The surface energy and mean nearest-neighbour distance shown here were obtained from PBEsol calculations in the unnamed plane-wave code for 11 films that contain bismuth.

```
crystal          crystal structure    film  surface energy (J/m²)  mean nearest-neighbour distance (Å)
NaBiO3(11-20)                  R-3  11.2 Å                    0.9                                 2.12
PtBi(11-20)              NiAs type   4.4 Å                    0.5                                 2.70
TlBiTe2(11-20)                R-3m  11.2 Å                    0.4                                 3.10
CuBiTeO(100)                P4/nmm   8.0 Å                    0.4                                 2.33
Bi2SO2(001)                   Pnnm   5.7 Å                    0.9                                 2.28
YNiBi(110)            half-Heusler   6.8 Å                    1.3                                 2.68
Pt2Bi3Sb(0001)                 R-3  11.9 Å                    1.0                                 2.73
AlGaBi2(11-20)                P3m1   8.9 Å                    0.4                                 2.72
Ni3Sn3Bi(010)                   Cm  10.2 Å                    1.1                                 2.56
LaNiBi(110)           half-Heusler  11.7 Å                    1.0                                 2.70
Sr2Ca2Bi2O(100)               Imm2   7.2 Å                    0.8                                 2.69
```

Across the table, the mean nearest-neighbour distance did not follow the surface energy in any clear way. Of all the crystals in the table, TlBiTe2(11-20) had the largest mean nearest-neighbour distance (3.10 Å), and NaBiO3(11-20) had the smallest mean nearest-neighbour distance (2.12 Å).